# Calculated volume per atom and density of states near the Fermi level of crystals that contain germanium

For 11 crystals that contain germanium, the table gives volume per atom and density of states near the Fermi level. The values come from PBE calculations run in VASP. The mean atomic mass is not a calculated result. It follows from the formula.

\begin{tabular}{lrrr}
\hline
crystal & mean atomic mass (u) & volume per atom (Å³) & DOS within 0.2 eV of the Fermi level (states/eV per atom) \\
\hline
Cu2GeAsP (P4mm) & 61.1 & 18.027 & 0.35 \\
CoPdSiGe (Pmn2\_1) & 66.5 & 14.109 & 0.37 \\
HfTiSiGe (Pmmm) & 81.8 & 16.923 & 0.53 \\
FeGe (P6\_3/mmc) & 64.2 & 17.712 & 1.06 \\
ZrTa3Ge4 (Pmm2) & 115.6 & 17.674 & 0.44 \\
Si3Ge4Sn (R3m) & 61.7 & 23.785 & 0.05 \\
Ge3Sn (Fm-3m) & 84.1 & 21.534 & 0.53 \\
SiGe2Pb3 (P3m1) & 132.5 & 32.653 & 0.16 \\
GeS (NiAs type) & 52.3 & 20.664 & 0.12 \\
Ti3Co3Si2Ge (P-6) & 49.9 & 13.232 & 0.80 \\
CoGe (C2/m) & 65.8 & 13.387 & 0.57 \\
\hline
\end{tabular}

Of all entries, SiGe2Pb3 has the largest volume per atom (32.653 Å³) and Ti3Co3Si2Ge the smallest (13.232 Å³). On the whole, density of states near the Fermi level runs against volume per atom: where the volume per atom is larger, the density of states near the Fermi level tends to be lower.

FeGe and CoPdSiGe go against this: FeGe has the larger volume per atom of the two (17.712 Å³ against 14.109 Å³), yet its density of states near the Fermi level is higher, 1.06 states/eV per atom against 0.37 states/eV per atom. The 3 crystals that contain cobalt have a mean volume per atom of 13.576 Å³, the others one of 21.122 Å³. Volumes from PBE tend to be slightly larger than measured ones, which makes the densities slightly too low.